## Table of defect formation energy and density of states near the Fermi level for sulfur vacancies in crystals that contain sulfur

The following table covers 16 sulfur vacancies in crystals that contain sulfur. The defect formation energy and density of states near the Fermi level given there were calculated in VASP with PBE+D3(BJ).

\begin{tabular}{lrrrr}
\hline
crystal & crystal structure & defect & defect formation energy (eV) & DOS within 0.4 eV of the Fermi level (states/eV per atom) \\
\hline
Ta2ReWS8 & Pmm2 & S vacancy (next to 2 Ta and 1 W), cell of 23 atoms & 3.259 & 0.2 \\
TaW3Se4S4 & P3m1 & S vacancy (site 3 of 4), cell of 35 atoms & 3.771 & 0.2 \\
VMoS4 & P-6m2 & S vacancy (next to 3 V), cell of 23 atoms & 2.033 & 0.2 \\
NbWMo2S8 & Pmm2 & S vacancy (next to 2 Mo and 1 Nb), cell of 23 atoms & 3.100 & 0.2 \\
TaMoS4 & P-6m2 & S vacancy (next to 3 Ta), cell of 23 atoms & 3.122 & 0.2 \\
Pt3Se4S2 & P3m1 & S vacancy (site 1 of 2), cell of 35 atoms & 1.953 & 0.3 \\
TaSnSe2S2 & P3m1 & S vacancy (next to 3 Ta), cell of 23 atoms & 3.158 & 0.3 \\
HfTaSe2S2 & Pm & S vacancy (next to 1 Hf and 2 Ta), cell of 23 atoms & 3.244 & 0.3 \\
TiMoSe3S & P3m1 & S vacancy, cell of 23 atoms & 3.698 & 0.4 \\
NbWS4 & R3m & S vacancy (site 1 of 4), cell of 23 atoms & 3.782 & 0.4 \\
TaMoSeS3 & P3m1 & S vacancy (site 2 of 3), cell of 23 atoms & 3.549 & 0.4 \\
TaWS4 & Cm & S vacancy (site 1 of 4), cell of 35 atoms & 3.540 & 0.4 \\
HfNbS4 & P-3m1 & S vacancy (next to 3 Hf), cell of 23 atoms & 3.990 & 0.5 \\
V2W2Te3S5 & Cm & S vacancy (site 2 of 5), cell of 23 atoms & 3.609 & 0.5 \\
Nb2SeS3 & P3m1 & S vacancy (site 3 of 3), cell of 23 atoms & 2.837 & 0.6 \\
Ta3NbSeS7 & P3m1 & S vacancy (site 5 of 7), cell of 35 atoms & 2.995 & 0.6 \\
\hline
\end{tabular}

In the table, the S vacancy in HfNbS4 has the highest defect formation energy and the S vacancy in Pt3Se4S2 the lowest defect formation energy, with values of 3.990 eV and 1.953 eV respectively. I see no clear relation between the defect formation energy and the density of states near the Fermi level in this table. Although the defect formation energy of the S vacancy in TaW3Se4S4 and that of the S vacancy in NbWS4 are almost equal, at 3.771 eV and 3.782 eV, their density of states near the Fermi level differs clearly: 0.2 states/eV per atom against 0.4 states/eV per atom. The defects are neutral, and their energies refer to atoms exchanged with the pure elements.